We report the surface energy and mean nearest-neighbour distance of 13 films with (10-10) faces that contain aluminium, calculated at the EAM level with LAMMPS.

```
crystal,crystal structure,film,surface energy (J/m²),mean nearest-neighbour distance (Å)
Al3CoNi2(10-10),P-3m1,14.0 Å,2.6,2.430
Al3Ni2(10-10),P-3m1,10.5 Å,1.9,2.417
AlNi(10-10),R-3m,5.5 Å,1.8,2.469
Al2Co(10-10),P-3m1,9.5 Å,1.7,2.489
TaAl(10-10),R-3m,6.7 Å,1.4,2.776
AlCu(10-10),R-3m,6.3 Å,1.4,2.517
Al2Ni(10-10),P-3m1,12.0 Å,1.3,2.431
Al2Cu(10-10),CdI2 type,4.9 Å,1.2,2.489
ZrAl2(10-10),P6_3/mmc,9.1 Å,1.2,2.783
TiAl(10-10),P-3m1,5.1 Å,1.1,2.756
Al3Cu(10-10),P-3m1,7.3 Å,0.9,2.571
Al(10-10),hcp,19.7 Å,0.9,2.811
MgAl(10-10),R-3m,4.4 Å,0.8,2.886
```

On the whole, the data show an inverse tendency, with a smaller mean nearest-neighbour distance mostly found alongside a higher surface energy. One exception is TaAl(10-10) relative to Al2Cu(10-10). The surface energy is 1.4 J/m² for TaAl(10-10) and 1.2 J/m² for Al2Cu(10-10), but the mean nearest-neighbour distance of TaAl(10-10), 2.776 Å, is larger than the 2.489 Å of Al2Cu(10-10). Across the table, the mean nearest-neighbour distance spans from 2.417 Å in Al3Ni2(10-10) up to 2.886 Å in MgAl(10-10).